Computed minimum direct gap and ionisation energy for a set of films that contain zinc

This table lists 6 films that contain zinc together with their minimum direct gap and ionisation energy, each computed with PBE+D4 as implemented in CP2K. The calculations employ structures relaxed in advance with PBE.

| crystal | crystal structure | film | minimum direct gap (eV) | ionisation energy (eV) |
|---|---|---|---|---|
| Zn5Se3S2(100) | I-4m2 | 4.0 Å | 2.599 | 5.8 |
| ZnCdHg2S4(010) | Cm | 6.2 Å | 1.378 | 5.8 |
| ZnHgTeSe(11-20) | R3m | 6.6 Å | 1.157 | 5.2 |
| ZnCdO2(11-20) | P3m1 | 6.9 Å | 0.945 | 5.8 |
| ZnO(10-10) | wurtzite | 11.4 Å | 0.937 | 5.9 |
| ZnHgO2(110) | Cmmm | 6.1 Å | 0.185 | 5.5 |

For the crystals listed, knowledge of the minimum direct gap gives little indication of the ionisation energy. The mean ionisation energy is 5.5 eV for the 3 crystals that contain mercury and 5.8 eV for all others.